**Table of maximum gap near the Fermi level and distance to the site's neighbours for point defects in crystals that contain sulfur**

Calculated maximum gap near the Fermi level and distance to the site's neighbours are given here for 9 point defects in crystals that contain sulfur. The method is PBE, and the program is Quantum ESPRESSO 7.5.

```
crystal,crystal structure,defect,max. gap near the Fermi level (eV),mean distance to neighbours (Å)
BaSnS2,P2_1/c,"Sr-doped, cell of 32 atoms",1.55,3.0884
Pb2SeS,Pm,12.5% As,0.27,3.0070
ZnS,P6_3mc,16.7% Cl,0.77,2.6794
Cd4SeS3,P-43m,"P-doped, cell of 32 atoms",0.68,2.5248
GeS2,–,"25% In, sheet",1.27,2.4716
CdS,wurtzite,"Mn-doped, cell of 36 atoms",0.82,2.4248
LiAuS,Fddd,"Zn-doped, cell of 24 atoms",1.46,2.4137
Zn2SeS,R3m,"As-doped, cell of 28 atoms",1.13,2.4107
Hg3SeSBr2,C2,16.7% Al,0.93,2.3016
```

Across this table, knowing the distance to the site's neighbours of a crystal says little about its maximum gap near the Fermi level. The maximum gap near the Fermi level ranges from 0.27 eV for Pb2SeS with 12.5% As to 1.55 eV for Sr-doped BaSnS2. Compare Mn-doped CdS and Zn-doped LiAuS. Their distance to the site's neighbours is almost equal: 2.4248 Å and 2.4137 Å. Their maximum gap near the Fermi level is not: 0.82 eV and 1.46 eV. In the table, 4 crystals contain selenium. Their mean maximum gap near the Fermi level is 0.75 eV, against 1.17 eV for the rest.